For 9 films with (001) faces, the electron affinity, ionisation energy and band gap were calculated with PBEsol using VASP, and the results are collected in the table below.

| crystal | crystal structure | film | electron affinity (eV) | ionisation energy (eV) | band gap (eV) |
|---|---|---|---|---|---|
| SnO2(001) | Fd-3m | 11.2 Å | 5.245 | 6.39 | 1.1 |
| Sr3Cd2O5(001) | – | 13 Å, Cd at the surface | 5.235 | 5.82 | 0.6 |
| TiMoN2O2(001) | C2/m | 18.9 Å | 5.107 | 6.43 | 1.3 |
| NaSbO2(001) | C2/c | 6.6 Å | 3.244 | 4.77 | 1.5 |
| LiAlO2(001) | P4_12_12 | 7.8 Å | 2.564 | 6.32 | 3.8 |
| Sr4H7Cl(001) | – | 14 Å, Cl at the surface | 2.483 | 5.56 | 3.1 |
| LaTaO4(001) | P2_1/c | 7.6 Å | 1.715 | 5.73 | 4.0 |
| AlN(001) | rock salt | 6.1 Å | 1.663 | 4.94 | 3.3 |
| LiBr(001) | – | 14 Å, Li at the surface | 1.654 | 6.57 | 4.9 |

Crystals with a larger band gap tend, on the whole, to have a smaller electron affinity. An exception is SnO2(001) compared with Sr3Cd2O5(001): although the band gap of SnO2(001) is larger (1.1 eV against 0.6 eV), its electron affinity is larger (5.245 eV against 5.235 eV). In terms of electron affinity, SnO2(001) (5.245 eV) and LiBr(001) (1.654 eV) mark the two ends of the range. Splitting the table, the 6 entries that contain oxygen average 3.852 eV in electron affinity, compared with 1.933 eV for the others.